### Crystals that contain mercury: calculated longitudinal speed of sound, bulk modulus, Poisson's ratio and mean nearest-neighbour distance

In the table that follows, each of 8 crystals that contain mercury is listed with its longitudinal speed of sound, bulk modulus, Poisson's ratio and mean nearest-neighbour distance, as calculated in UPET with PET-OMat-S.

```json
[
  {"crystal": "Hg2SeS", "structure": "P3m1", "longitudinal speed of sound (km/s)": 3.0, "bulk modulus (GPa)": 44.6, "Poisson's ratio": 0.351, "mean nearest-neighbour distance (Å)": 2.6287},
  {"crystal": "Hg2PdPt3Te6", "structure": "P-3m1", "longitudinal speed of sound (km/s)": 2.8, "bulk modulus (GPa)": 52.0, "Poisson's ratio": 0.334, "mean nearest-neighbour distance (Å)": 2.7049},
  {"crystal": "Hg3As2", "structure": "Pn-3m", "longitudinal speed of sound (km/s)": 2.2, "bulk modulus (GPa)": 41.7, "Poisson's ratio": 0.476, "mean nearest-neighbour distance (Å)": 2.8449},
  {"crystal": "CuAgHgGeSe4", "structure": "Aem2", "longitudinal speed of sound (km/s)": 3.4, "bulk modulus (GPa)": 48.5, "Poisson's ratio": 0.353, "mean nearest-neighbour distance (Å)": 2.4729},
  {"crystal": "Mg2Hg2SeS3", "structure": "P3m1", "longitudinal speed of sound (km/s)": 3.8, "bulk modulus (GPa)": 49.6, "Poisson's ratio": 0.347, "mean nearest-neighbour distance (Å)": 2.5276},
  {"crystal": "CdHgSeS", "structure": "Pmm2", "longitudinal speed of sound (km/s)": 3.3, "bulk modulus (GPa)": 46.5, "Poisson's ratio": 0.350, "mean nearest-neighbour distance (Å)": 2.6164},
  {"crystal": "Cd2Hg3Te4Se", "structure": "Cm", "longitudinal speed of sound (km/s)": 2.8, "bulk modulus (GPa)": 34.1, "Poisson's ratio": 0.322, "mean nearest-neighbour distance (Å)": 2.8117},
  {"crystal": "MgZnHg3Te5", "structure": "Imm2", "longitudinal speed of sound (km/s)": 2.9, "bulk modulus (GPa)": 34.5, "Poisson's ratio": 0.316, "mean nearest-neighbour distance (Å)": 2.8079}
]
```

The mean nearest-neighbour distance ranges from 2.4729 Å for CuAgHgGeSe4 up to 2.8449 Å for Hg3As2. If we order the crystals by longitudinal speed of sound, the mean nearest-neighbour distance mostly decreases along the list, so a higher longitudinal speed of sound tends to come with a smaller mean nearest-neighbour distance. One exception is Mg2Hg2SeS3 compared with CuAgHgGeSe4. Its longitudinal speed of sound of 3.8 km/s exceeds the 3.4 km/s of CuAgHgGeSe4, while its mean nearest-neighbour distance of 2.5276 Å is larger than the 2.4729 Å of CuAgHgGeSe4. It should be kept in mind that such calculations cannot tell us whether every one of these crystals can be made. Some are known only on paper.